Crystals that contain oxygen: Poisson's ratio and effective hole mass

Here we have 15 crystals that contain oxygen, and for each one the Poisson's ratio and effective hole mass were calculated with PBE, using VASP.

| crystal | Poisson's ratio | hole mass (mₑ) |
|---|---|---|
| Li2NbBiO6 (R3) | 0.358 | 2.22 |
| Sc2GaInO6 (P-3m1) | 0.377 | 0.67 |
| SrMgC2O6 (Pmc2_1) | 0.334 | 2.52 |
| Zn5BeO6 (P31m) | 0.337 | 0.67 |
| SnSiO4 (Pnc2) | 0.323 | 1.86 |
| HfTiPb2O6 (P4mm) | 0.308 | 0.56 |
| BaNbSbO6 (P312) | 0.315 | 2.02 |
| ScGa2InO6 (P-3m1) | 0.306 | 2.21 |
| SnSiO4 (P2) | 0.212 | 4.45 |
| TaSbO5 (Cmcm) | 0.326 | 2.55 |
| Ba2TaBiO6 (Fm-3m) | 0.321 | 0.37 |
| GeO2 (rutile) | 0.248 | 1.34 |
| GeSnO4 (Cmmm) | 0.277 | 1.42 |
| Ba2Ta2O7 (Fd-3m) | 0.258 | 1.12 |
| HfO2 (rutile) | 0.289 | 2.02 |

Of all the crystals here, the Poisson's ratio is highest for Sc2GaInO6 (0.377) and lowest for SnSiO4 (P2) (0.212). Knowing the Poisson's ratio of a crystal here doesn't tell you much about its effective hole mass, since the two aren't related in any obvious way. HfTiPb2O6 and ScGa2InO6 have nearly the same Poisson's ratio, 0.308 and 0.306, yet their effective hole masses are clearly apart, at 0.56 mₑ and 2.21 mₑ.